The values in this table are density, entropy at 298 K and c-axis thermal expansion coefficient at 300 K for 7 crystals of four elements, calculated in UPET at the PET-OMAD-S level.

```
crystal	density (g/cm³)	entropy at 298 K (J/(K·mol of atoms))	c-axis thermal expansion coefficient at 300 K (×10⁻⁶/K)
BaGaSnH (P3m1)	5.9	34.0	23.8
ZnBeCdTe3 (P3m1)	5.6	39.0	20.4
MgPb2SeS2 (P-3m1)	6.8	41.3	19.5
Y2ScGaN4 (R-3m)	5.9	20.5	11.6
GaInAsP (R3m)	5.0	33.0	4.3
LuYP2O8 (I-4m2)	5.3	17.0	-1.1
BaSrCu4O4 (I-4m2)	5.9	31.9	-62.9
```

The largest c-axis thermal expansion coefficient at 300 K in the table belongs to BaGaSnH (23.8 ×10⁻⁶/K), and the smallest to BaSrCu4O4 (-62.9 ×10⁻⁶/K). In most cases, a crystal whose entropy at 298 K is higher also has a c-axis thermal expansion coefficient at 300 K that is larger. MgPb2SeS2 goes against this. Its entropy at 298 K is higher than that of BaGaSnH (41.3 J/(K·mol of atoms) against 34.0 J/(K·mol of atoms)), yet its c-axis thermal expansion coefficient at 300 K is smaller (19.5 ×10⁻⁶/K against 23.8 ×10⁻⁶/K).